**Computed band gap and effective electron mass of crystals that contain oxygen**

We calculated the band gap and effective electron mass of 9 crystals that contain oxygen with LDA in VASP 6.6.1. The table gives the values. The geometries came from an earlier relaxation with PBE. The mean atomic mass was derived from the formula of each crystal rather than calculated.

```
crystal      structure  band gap (eV)  electron mass (mₑ)  mean atomic mass (u)
Na2SeO            P31m            0.4                 0.4                 35.24
SrPbO3            Cmcm            0.7                 0.2                 68.56
CdPdO2            Pmna            0.7                 0.5                 62.71
Na2SO             P31m            0.8                 0.5                 23.51
Sr4ZrTi3O12      Im-3m            1.9                 0.6                 38.86
TiO2              Pnma            2.8                 2.4                 26.62
ZrHf2SnO8           Cm            3.5                 0.7                 57.91
CaHfAl2O6          R32            3.7                 0.7                 36.85
HfSiGeO6            P2            4.1                 0.7                 41.69
```

The effective electron mass ranged from 0.2 mₑ for SrPbO3 to 2.4 mₑ for TiO2, so these two crystals had the smallest and the largest effective electron mass in the set. The effective electron mass and the band gap mostly rose together: crystals with a larger effective electron mass generally showed a larger band gap. The tendency did not hold for TiO2 and CaHfAl2O6. Although the effective electron mass of TiO2 was larger (2.4 mₑ, compared with 0.7 mₑ), its band gap came out smaller (2.8 eV, compared with 3.7 eV).